The following table gives calculated values of the minimum optical phonon frequency, mean nearest-neighbour distance and formation energy for 14 crystals of two elements. All calculations were carried out with r2SCAN in VASP.

| crystal | structure | min. optical phonon at Γ (cm⁻¹) | mean nearest-neighbour distance (Å) | formation energy (eV/atom) |
|---|---|---|---|---|
| AlAs | P4_2/mnm | 22.74 | 2.440 | -0.560 |
| NiGe2 | fluorite | 180.81 | 2.460 | -0.120 |
| LaAl2 | cubic Laves | 106.85 | 3.038 | -0.549 |
| MgZr | R-3m | 111.68 | 3.068 | 0.072 |
| FePd | P4/mmm | 166.93 | 2.677 | -0.122 |
| Al2Mo | I4/mmm | 252.54 | 2.676 | -0.112 |
| ScPt3 | Cu3Au type | 120.95 | 2.817 | -1.125 |
| TiGe | NiAs type | 159.57 | 2.621 | -0.491 |
| PdF2 | rutile | -174.70 | 2.035 | -1.256 |
| VAl | Cmmm | 236.09 | 2.642 | -0.289 |
| TaPt | P4/mmm | 115.98 | 2.806 | -0.686 |
| YIr2 | cubic Laves | 55.53 | 2.822 | -0.902 |
| Cu2C | antifluorite | 210.43 | 2.139 | 0.860 |
| MnSi2 | P4/mmm | 219.82 | 2.331 | 0.079 |

Among the crystals of the table, Al2Mo had the highest minimum optical phonon frequency, at 252.54 cm⁻¹, and PdF2 the lowest, at -174.70 cm⁻¹. Where the minimum optical phonon frequency was higher, the formation energy was mostly higher too. An exception was found in VAl and MgZr. Although the minimum optical phonon frequency was higher for VAl (236.09 cm⁻¹) than for MgZr (111.68 cm⁻¹), the formation energy of VAl was lower: -0.289 eV/atom against 0.072 eV/atom. Following common practice, imaginary phonon frequencies were entered in the table as negative values. A structure with one or more of them was regarded as unstable in that form.